Table of mean nearest-neighbour distance, maximum atomic spin moment and density for crystals that contain platinum

The table below lists the mean nearest-neighbour distance, maximum atomic spin moment and density of 11 crystals that contain platinum, calculated with r2SCAN in VASP.

```
crystal    structure  mean nearest-neighbour distance (Å)  max. spin moment of an atom (μB)  density (g/cm³)
FeNiPt2       P4/mmm                                2.651                             3.446            15.48
Fe3CoNiPt       P4mm                                2.486                             3.191            10.79
CrFeNiPt        Pmm2                                2.511                             3.144            11.66
Fe2Ni9Pt        Cmmm                                2.468                             3.142            10.30
Fe4Co3Pt        Cmmm                                2.465                             3.111            10.20
Fe2CoPt        P-6m2                                2.491                             3.105            11.71
CoPdPtRu        Pmmm                                2.700                             2.233            13.49
CoNiPdPt        P2/m                                2.601                             2.149            13.10
CoPt       NiAs type                                2.637                             2.079            15.73
Co3Pd2Pt2     I4/mmm                                2.567                             2.064            13.80
NiPt4           I4/m                                2.708                             1.009            19.12
```

As a rule, though not without exception, a crystal with a higher density also has a larger mean nearest-neighbour distance. The trend does not hold for every pair. CoPt has the higher density (15.73 g/cm³ against 13.49 g/cm³), yet its mean nearest-neighbour distance is smaller than that of CoPdPtRu (2.637 Å against 2.700 Å).